Listed below are the density and mean nearest-neighbour distance of 9 crystals of three elements, as calculated with PBE in VASP 6.6.1. The mean atomic mass is taken from the formula of each crystal rather than from the calculations.

```
crystal   structure  mean atomic mass (u)  density (g/cm³)  mean nearest-neighbour distance (Å)
Ca2PbH6       P-3m1                 32.60            3.852                               2.3602
Mg3ZnO4        C2/c                 25.29            4.314                               2.1232
Mg5Cu2O7     I4/mmm                 25.76            4.453                               2.1047
YSc5N6         P2/m                 33.14            4.558                               2.2614
GdYAl4        F-43m                 59.01            4.786                               2.9498
La2CrO6       I-42m                 47.31            4.903                               2.0004
Ga3AsP2        P4mm                 57.67            5.156                               2.4896
HfWS4            Pc                 81.76            7.069                               2.4450
Nb3Mn8Al       P3m1                 62.10            8.012                               2.4709
```

Of all crystals here, La2CrO6 comes out with the smallest mean nearest-neighbour distance, 2.0004 Å. At the other end is GdYAl4, with 2.9498 Å. In most cases, the crystal with the larger mean nearest-neighbour distance also has the higher mean atomic mass. An exception: Ca2PbH6 has a mean nearest-neighbour distance of 2.3602 Å and La2CrO6 one of 2.0004 Å, so the mean nearest-neighbour distance of Ca2PbH6 is larger. Even so, the mean atomic mass of Ca2PbH6 (32.60 u) is lower than that of La2CrO6 (47.31 u). Compare GdYAl4 with HfWS4 as well: with 2.9498 Å against 2.4450 Å, GdYAl4 has the larger mean nearest-neighbour distance, but with 59.01 u against 81.76 u, its mean atomic mass is lower.